# Crystals of space group P-6m2, with calculated Young's modulus, density and bulk modulus

Calculations with PET-MAD-S 1.6 in UPET 0.3.1 gave the Young's modulus, density and bulk modulus of the 10 crystals of space group P-6m2 listed here.

| crystal | Young's modulus (GPa) | density (g/cm³) | bulk modulus (GPa) |
|---|---|---|---|
| KHfPBr2 | 29 | 4.404 | 41.90 |
| Zr2TiNbN4 | 428 | 7.116 | 239.66 |
| Ga2CuSnN4 | 183 | 6.511 | 178.68 |
| Ta2NbCN2 | 445 | 12.373 | 272.88 |
| Mg6AuPt | 67 | 6.108 | 65.81 |
| TiMo3N4 | 424 | 8.185 | 258.67 |
| Ti4InSnC2 | 216 | 6.219 | 122.00 |
| ScTaP2 | 198 | 6.904 | 129.93 |
| HfMo3N4 | 366 | 10.487 | 267.75 |
| ZrMo3N4 | 411 | 8.528 | 288.52 |

The highest bulk modulus was calculated for ZrMo3N4, at 288.52 GPa, and the lowest bulk modulus for KHfPBr2, at 41.90 GPa. A higher bulk modulus mostly went together with a higher density. Not every crystal followed this tendency. Ga2CuSnN4, with a bulk modulus of 178.68 GPa, had a higher bulk modulus than ScTaP2 (129.93 GPa), yet its density of 6.511 g/cm³ was lower than the 6.904 g/cm³ of ScTaP2.